# Band gap and volume per atom for a set of crystals of space group P-3m1

For 13 crystals of space group P-3m1, the band gap and volume per atom were calculated with r2SCAN+D3(BJ) using the unnamed plane-wave code. The values are given below. Unlike the other columns, the mean atomic mass is taken from the formula rather than from the calculations.

```
crystal     band gap (eV)  mean atomic mass (u)  volume per atom (Å³)
Ca2SF2               4.06                 30.04                  17.0
PtSn3S8              1.62                 67.31                  21.8
Bi2O3                1.48                 93.19                  15.1
ScGaAu2S4            1.19                 79.61                  21.0
W2Se3S               0.82                106.11                  19.8
ScGaAu2O4            0.63                 71.58                  12.8
ScGaAu2Se4           0.40                103.06                  24.3
In2Se3               0.31                 93.31                  25.9
Pt2TeS3              0.28                102.32                  20.9
PtTeS                0.00                118.25                  20.8
YI                   0.00                107.90                  35.5
WSnS4                0.00                 71.80                  20.1
Bi2Se                0.00                165.64                  30.9
```

No monotonic change in band gap is seen when one element is replaced by the next one down its group: ScGaAu2O4 0.63 eV, ScGaAu2S4 1.19 eV, ScGaAu2Se4 0.40 eV. Mean atomic mass and band gap run roughly against each other: the crystals with a higher mean atomic mass mostly have a smaller band gap. An exception is found for W2Se3S and WSnS4: W2Se3S has the higher mean atomic mass of the two (106.11 u against 71.80 u), yet its band gap is larger (0.82 eV against 0.00 eV).